Below are 8 point defects in crystals that contain mercury with their maximum shift of a host atom and density of states near the Fermi level, each calculated with PBEsol using the unnamed plane-wave code.

<table>
<tr><th>crystal</th><th>crystal structure</th><th>defect</th><th>max. shift of a host atom (Å)</th><th>DOS within 0.4 eV of the Fermi level (states/eV per atom)</th></tr>
<tr><td>KHg2</td><td>Imma</td><td>K vacancy, cell of 23 atoms</td><td>0.090</td><td>0.465</td></tr>
<tr><td>ScZrHg6</td><td>P-6m2</td><td>Zr-on-Hg antisite (site 1 of 2), cell of 24 atoms</td><td>0.159</td><td>0.632</td></tr>
<tr><td>CaHg</td><td>Cmmm</td><td>Hg vacancy, +1% biaxial strain in the (110) plane, cell of 31 atoms</td><td>0.022</td><td>0.619</td></tr>
<tr><td>Cs2HgGeCl6</td><td>Amm2</td><td>Cu interstitial, cell of 31 atoms</td><td>0.419</td><td>0.053</td></tr>
<tr><td>LiHg3</td><td>P6_3/mmc</td><td>B interstitial, +1.2% biaxial strain in the (0001) plane, cell of 25 atoms</td><td>0.145</td><td>0.298</td></tr>
<tr><td>Li4MgHg2Ge</td><td>R3m</td><td>Li-on-Hg antisite (14-fold site), cell of 32 atoms</td><td>0.104</td><td>0.261</td></tr>
<tr><td>Y3Hf3CoHg2</td><td>Amm2</td><td>Y-on-Hg antisite, cell of 27 atoms</td><td>0.172</td><td>1.116</td></tr>
<tr><td>Ti4HgPbC2</td><td>P-6m2</td><td>C vacancy, cell of 31 atoms</td><td>0.091</td><td>0.565</td></tr>
</table>

The maximum shift of a host atom ranges from 0.022 Å for the Hg vacancy in CaHg to 0.419 Å for the Cu interstitial in Cs2HgGeCl6. The density of states near the Fermi level does not follow the maximum shift of a host atom in any clear way here.